We computed the band gap, electron affinity and ionisation energy of 7 sheets that contain sulfur at the SCAN level in VASP, and the table gathers the values. The geometries used throughout were relaxed beforehand with PBE+D3(BJ), a different method from the one used for the properties.

| crystal | form | band gap (eV) | electron affinity (eV) | ionisation energy (eV) |
|---|---|---|---|---|
| MoS2 | 2 layers | 1.34 | 4.3 | 5.64 |
| Bi2Sb2Te3S3 | single layer | 0.87 | 4.7 | 5.58 |
| WS3 | 2 layers | 1.22 | 4.8 | 6.05 |
| Sb2S3 | 2 layers | 1.22 | 4.8 | 6.06 |
| SnS2 | single layer | 1.86 | 5.2 | 7.08 |
| ZrHf2S6 | single layer | 1.46 | 5.2 | 6.69 |
| ZrS2 | single layer | 1.42 | 5.3 | 6.73 |

At the top end of the ionisation energy values sits SnS2 with 7.08 eV. At the bottom end is Bi2Sb2Te3S3 with 5.58 eV. As a rule, though not a strict one, the ionisation energy increases along with the electron affinity. One exception is given by Bi2Sb2Te3S3 and MoS2: the electron affinity is larger for Bi2Sb2Te3S3 (4.7 eV) than for MoS2 (4.3 eV), while the ionisation energy is lower for Bi2Sb2Te3S3 (5.58 eV) than for MoS2 (5.64 eV).